# Crystals that contain nickel: calculated formation energy, mean nearest-neighbour distance and density

Listed here are 12 crystals that contain nickel together with their formation energy, mean nearest-neighbour distance and density, as calculated in GPAW at the PBEsol level. The mean atomic mass is not a calculated result but follows directly from the formula.

<table>
<tr><th>crystal</th><th>structure</th><th>formation energy (eV/atom)</th><th>mean nearest-neighbour distance (Å)</th><th>density (g/cm³)</th><th>mean atomic mass (u)</th></tr>
<tr><td>Lu4CdNi</td><td>F-43m</td><td>-0.3131</td><td>2.8358</td><td>10.6</td><td>145</td></tr>
<tr><td>Hf2NiPtSn2</td><td>R3m</td><td>-0.8321</td><td>2.6341</td><td>11.9</td><td>141</td></tr>
<tr><td>Ti2NiRh</td><td>P4/mmm</td><td>-0.5622</td><td>2.5981</td><td>7.7</td><td>64</td></tr>
<tr><td>NiRh2</td><td>Immm</td><td>0.0340</td><td>2.5777</td><td>11.6</td><td>88</td></tr>
<tr><td>LaNi2Cu3</td><td>Cmmm</td><td>-0.2225</td><td>2.5191</td><td>8.5</td><td>74</td></tr>
<tr><td>ZrNi4Pd</td><td>F-43m</td><td>-0.4652</td><td>2.4973</td><td>9.6</td><td>72</td></tr>
<tr><td>HfNiSi</td><td>half-Heusler</td><td>-0.8450</td><td>2.4830</td><td>9.3</td><td>88</td></tr>
<tr><td>Al5Ni2Cu</td><td>Pm</td><td>-0.3039</td><td>2.4756</td><td>4.9</td><td>39</td></tr>
<tr><td>NiPd2RuGe2</td><td>P4/nmm</td><td>-0.3035</td><td>2.4322</td><td>10.1</td><td>86</td></tr>
<tr><td>Fe2NiMo2Si4</td><td>P3m1</td><td>-0.1436</td><td>2.3348</td><td>6.4</td><td>53</td></tr>
<tr><td>NiGe</td><td>Pnma</td><td>-0.3789</td><td>2.3240</td><td>8.3</td><td>66</td></tr>
<tr><td>Ni2Si</td><td>Pnma</td><td>-0.6130</td><td>2.3059</td><td>7.5</td><td>48</td></tr>
</table>

Lu4CdNi has the largest mean nearest-neighbour distance in the table, at 2.8358 Å, while Ni2Si has the smallest, at 2.3059 Å. The mean nearest-neighbour distance and the mean atomic mass tend to go up and down together across the table. Compare HfNiSi and Ti2NiRh: the mean atomic mass is higher for HfNiSi (88 u as opposed to 64 u), yet the mean nearest-neighbour distance of HfNiSi is smaller, at 2.4830 Å against 2.5981 Å.